# Calculated mean nearest-neighbour distance and density for crystals of space group R3m

For 10 crystals of space group R3m, mean nearest-neighbour distance and density were calculated with PBEsol in the unnamed plane-wave code, and the table gives the results.

```
crystal	mean nearest-neighbour distance (Å)	density (g/cm³)
TiC	1.8590	3.77
Si7Ge	2.3560	2.75
Al2GaBSbAs5	2.3672	4.67
Si7Sn	2.3731	3.03
Si7Pb	2.3797	3.82
BePbAs2	2.3957	6.57
Al4CdAs4Te	2.4954	4.35
MnCu4Sn	2.5561	8.79
Ge5Pb3	2.6211	7.34
CdPbSeS	2.6458	6.45
```

MnCu4Sn has the highest density in the table, 8.79 g/cm³. The lowest belongs to Si7Ge, with 2.75 g/cm³. Density and mean nearest-neighbour distance tend to rise together in this table. Al2GaBSbAs5 and Si7Pb go against this tendency. The density of Al2GaBSbAs5 is 4.67 g/cm³ and that of Si7Pb is 3.82 g/cm³, but the mean nearest-neighbour distance of Al2GaBSbAs5, 2.3672 Å, is smaller than that of Si7Pb, 2.3797 Å. Mean nearest-neighbour distance values of 2.5561 Å for MnCu4Sn and 2.6458 Å for CdPbSeS give another exception: the mean nearest-neighbour distance of MnCu4Sn is smaller, although its density is higher (8.79 g/cm³ against 6.45 g/cm³).